The table below lists the mean nearest-neighbour distance and elastic constant C11 of 14 crystals that contain carbon, all calculated with GFN1-xTB in tblite.

```json
[
  {"crystal": "Ge3C (P6_3mc)", "mean nearest-neighbour distance (Å)": 2.1726, "C11 (GPa)": 125.1},
  {"crystal": "NiC6 (P6/mmm)", "mean nearest-neighbour distance (Å)": 1.5559, "C11 (GPa)": 890.0},
  {"crystal": "TiVCN (P4/mmm)", "mean nearest-neighbour distance (Å)": 1.9886, "C11 (GPa)": 367.9},
  {"crystal": "Ti3SiC4 (P-43m)", "mean nearest-neighbour distance (Å)": 1.9217, "C11 (GPa)": 220.7},
  {"crystal": "SiC7 (P3m1)", "mean nearest-neighbour distance (Å)": 1.5788, "C11 (GPa)": 841.5},
  {"crystal": "TaSi5C6 (P3m1)", "mean nearest-neighbour distance (Å)": 1.9385, "C11 (GPa)": 349.9},
  {"crystal": "SiC5 (P-3m1)", "mean nearest-neighbour distance (Å)": 1.5998, "C11 (GPa)": 732.5},
  {"crystal": "SiC7 (P-43m)", "mean nearest-neighbour distance (Å)": 1.6363, "C11 (GPa)": 677.3},
  {"crystal": "Si4SnC3 (P3m1)", "mean nearest-neighbour distance (Å)": 1.9628, "C11 (GPa)": 216.0},
  {"crystal": "Si4SnC5 (P3m1)", "mean nearest-neighbour distance (Å)": 1.9336, "C11 (GPa)": 400.4},
  {"crystal": "NbSi3C4 (P-4m2)", "mean nearest-neighbour distance (Å)": 1.9414, "C11 (GPa)": 312.4},
  {"crystal": "Ti2C (Fd-3m)", "mean nearest-neighbour distance (Å)": 2.1284, "C11 (GPa)": 305.1},
  {"crystal": "Si7PbC8 (F-43m)", "mean nearest-neighbour distance (Å)": 1.9498, "C11 (GPa)": 303.5},
  {"crystal": "Ti4C3N (Pm-3m)", "mean nearest-neighbour distance (Å)": 2.1301, "C11 (GPa)": 450.5}
]
```

As a rough guide, the crystals whose elastic constant C11 is higher are mostly the ones whose mean nearest-neighbour distance is smaller. Compare Ti4C3N with Ti3SiC4: the elastic constant C11 is 450.5 GPa for Ti4C3N and 220.7 GPa for Ti3SiC4, so Ti4C3N has the higher elastic constant C11. Even so, its mean nearest-neighbour distance of 2.1301 Å is larger than the 1.9217 Å of Ti3SiC4. The mean nearest-neighbour distance is largest for Ge3C (2.1726 Å) and smallest for NiC6 (1.5559 Å).